### Crystals of space group P3m1: band gaps

For 9 crystals of space group P3m1, the band gaps were calculated with HSE03, using VASP 6.6.1. The results are gathered in the table below. The crystal structures were relaxed beforehand with LDA, a different method from the one used for these values. The mean atomic mass follows from the formula alone, so it is not among the calculated results.

\begin{tabular}{lrr}
\hline
crystal & mean atomic mass (u) & band gap (eV) \\
\hline
Al2GaSbN2 & 45.6 & 0.000 \\
Al3AsPN & 33.5 & 0.000 \\
Ga3AsPN & 54.8 & 0.000 \\
In3AsPN & 77.4 & 0.000 \\
B2PN & 16.7 & 0.682 \\
B3AsPN & 25.4 & 0.967 \\
InAlN2 & 42.5 & 1.966 \\
Mg4ZnCdSe6 & 62.4 & 2.496 \\
Al3GaIn2N6 & 38.7 & 3.065 \\
\hline
\end{tabular}

Among the crystals, 5 contain phosphorus. Their mean band gap is 0.330 eV, against 1.882 eV for the other crystals. In this table the band gap and the mean atomic mass show no clear relation to each other.